**Crystals of space group I-42d: effective electron mass, lattice parameter c, volume per atom and density**

We calculated the effective electron mass, lattice parameter c, volume per atom and density of 7 crystals of space group I-42d. The method was LDA, and the program was SIESTA.

```
crystal	electron mass (mₑ)	c (Å)	volume per atom (Å³)	density (g/cm³)
NaAlS2	0.28	8.5930	21.326	2.22
Al2CS	0.32	9.6165	14.981	2.72
NaAlSe2	0.20	9.0502	24.716	3.49
RbInS2	0.29	8.2945	28.059	3.91
NaAlTe2	0.19	9.8952	31.497	4.02
CdSiAs2	0.05	10.9495	23.392	5.15
AlAuS2	0.16	10.5837	20.206	5.92
```

Of all crystals listed, Al2CS has the largest effective electron mass (0.32 mₑ). CdSiAs2 has the smallest effective electron mass (0.05 mₑ). Effective electron mass and lattice parameter c tend to move in opposite directions. Where the effective electron mass is larger, the lattice parameter c is usually smaller. Al2CS and NaAlS2 run against this trend. Al2CS has the larger effective electron mass (0.32 mₑ against 0.28 mₑ). Yet its lattice parameter c is larger, at 9.6165 Å against 8.5930 Å. Consider NaAlS2 0.28 mₑ, NaAlSe2 0.20 mₑ, NaAlTe2 0.19 mₑ. Here one element is replaced by the next one down its group, and the effective electron mass decreases every time.